## Crystals that contain selenium: calculated formation energy, density, mean nearest-neighbour distance and band gap

Calculated values of the formation energy, density, mean nearest-neighbour distance and band gap are reported here for 7 crystals that contain selenium. All calculations were carried out in the unnamed plane-wave code at the r2SCAN+D3(BJ)-ATM level.

<table>
<tr><th>crystal</th><th>formation energy (eV/atom)</th><th>density (g/cm³)</th><th>mean nearest-neighbour distance (Å)</th><th>band gap (eV)</th></tr>
<tr><td>H2SeC6S2I2 (P-1)</td><td>0.2126</td><td>3.365</td><td>1.50</td><td>0.0</td></tr>
<tr><td>HgSe (rock salt)</td><td>−0.1360</td><td>9.962</td><td>2.86</td><td>0.0</td></tr>
<tr><td>Hg4TeSe3 (P3m1)</td><td>−0.2105</td><td>7.905</td><td>2.69</td><td>0.0</td></tr>
<tr><td>Ta2Se5 (Cmmm)</td><td>−0.4612</td><td>6.407</td><td>2.49</td><td>0.0</td></tr>
<tr><td>GaCuSeS (Cc)</td><td>−0.6629</td><td>5.098</td><td>2.31</td><td>1.0</td></tr>
<tr><td>Cd4TeSe3 (P3m1)</td><td>−0.6761</td><td>5.632</td><td>2.67</td><td>0.6</td></tr>
<tr><td>Zn4TeSe3 (P3m1)</td><td>−0.7339</td><td>5.440</td><td>2.47</td><td>1.1</td></tr>
</table>

For HgSe a mean nearest-neighbour distance of 2.86 Å was obtained, the largest in the set, and for H2SeC6S2I2 one of 1.50 Å, the smallest. A tendency is seen for the mean nearest-neighbour distance to rise with the density: a higher density mostly goes with a larger mean nearest-neighbour distance. An exception is found in Ta2Se5 and Cd4TeSe3: the density of Ta2Se5 is higher (6.407 g/cm³ against 5.632 g/cm³), yet its mean nearest-neighbour distance is smaller (2.49 Å against 2.67 Å). A steady rise of the mean nearest-neighbour distance is found down the group in the series Zn4TeSe3 2.47 Å, Cd4TeSe3 2.67 Å, Hg4TeSe3 2.69 Å.